## Minimum direct gap and electron affinity of films with (100) faces, calculated values

Using the unnamed code with r2SCAN, the minimum direct gap and electron affinity were calculated for 12 films with (100) faces, and the results are collected below.

| crystal | crystal structure | film | minimum direct gap (eV) | electron affinity (eV) |
|---|---|---|---|---|
| Sr5TeSe4(100) | I4/m | 9.9 Å | 2.81 | 2.029 |
| CsRbO2(100) | Imm2 | 10.5 Å | 1.40 | 0.659 |
| YSc2InN4(100) | I-4m2 | 4.6 Å | 1.29 | 2.357 |
| CsAg3S2(100) | C2/m | 21.9 Å | 0.76 | 3.385 |
| Rb2SiI5Br(100) | I4mm | 15.8 Å | 0.71 | 5.243 |
| YTaO4(100) | P2_1 | 10.2 Å | 3.50 | 3.521 |
| LiInO2(100) | I4_1/amd | 10.8 Å | 2.65 | 3.229 |
| TiS2(100) | Pca2_1 | 12.2 Å | 0.96 | 3.959 |
| Al2O3(100) | C2/m | 17.4 Å | 5.47 | 1.885 |
| ZnAlNO(100) | Pca2_1 | 5.5 Å | 2.55 | 3.059 |
| In5Sb2P3(100) | Imm2 | 8.6 Å | 1.37 | 3.792 |
| CoSbS(100) | Pmn2_1 | 3.6 Å | 0.37 | 4.615 |

The electron affinity ranges from 0.659 eV for CsRbO2(100) to 5.243 eV for Rb2SiI5Br(100). In general, the electron affinity is smaller where the minimum direct gap is larger, although the trend is not strict. The tendency does not hold for YTaO4(100) and CsRbO2(100). Although YTaO4(100) has a larger minimum direct gap (3.50 eV, against 1.40 eV for CsRbO2(100)), its electron affinity of 3.521 eV is larger than the 0.659 eV of CsRbO2(100). Separating the table into the 5 crystals that contain oxygen and the rest gives mean values of electron affinity of 2.471 eV and 3.626 eV, respectively.